Listed below are the elastic constant C12, minimum optical phonon frequency and basal-plane phonon-limited resistivity at 300 K of 6 crystals of space group I4/mmm. All values were calculated with PBEsol in the unnamed code.

```
crystal,C12 (GPa),min. optical phonon at Γ (cm⁻¹),basal-plane phonon-limited resistivity at 300 K (μΩ cm)
CuRuW2,299,84.0,37
Hf2TaC3,171,139.8,16
Ti4CN3,139,202.2,12
Zr2HfN3,227,145.4,12
Zr4CN3,112,158.7,12
Hf4CN3,111,115.9,10
```

Among these crystals, CuRuW2 has the highest basal-plane phonon-limited resistivity at 300 K, at 37 μΩ cm, and Hf4CN3 the lowest basal-plane phonon-limited resistivity at 300 K, at 10 μΩ cm. Crystals with a higher elastic constant C12 tend to have a higher basal-plane phonon-limited resistivity at 300 K. One exception is Zr2HfN3, whose elastic constant C12 (227 GPa) is higher than that of Hf2TaC3 (171 GPa) while its basal-plane phonon-limited resistivity at 300 K (12 μΩ cm) is lower than that of Hf2TaC3 (16 μΩ cm).